**Minimum direct gaps of crystals that contain nitrogen**

For 9 crystals that contain nitrogen, the minimum direct gaps were calculated with PBE+D4 using VASP, and the results are given below. Relaxed structures from PBE served as input for the calculations reported here. Unlike the other columns, the mean atomic mass is determined by the composition alone and does not come from the calculations.

| crystal | mean atomic mass (u) | minimum direct gap (eV) |
|---|---|---|
| AlGaIn2N4 (Cm) | 48 | 0.728 |
| GaN (wurtzite) | 42 | 1.713 |
| Al2InN3 (Cmc2_1) | 35 | 2.161 |
| Al2GaN3 (P6_3mc) | 28 | 3.019 |
| Si3N4 (P6_3/m) | 20 | 4.446 |
| Si3N4 (I-43d) | 20 | 4.212 |
| Si3N4 (Fd-3m) | 20 | 3.375 |
| Si3N4 (P31c) | 20 | 4.717 |
| H4NF (P6_3mc) | 6 | 6.189 |

Of all entries, H4NF has the largest minimum direct gap, at 6.189 eV, and AlGaIn2N4 the smallest, at 0.728 eV. The minimum direct gap and the mean atomic mass largely run in opposite directions: the higher the mean atomic mass, the smaller the minimum direct gap in most cases. A mean minimum direct gap of 1.820 eV is obtained for the 3 crystals that contain gallium, compared with 4.183 eV for the others.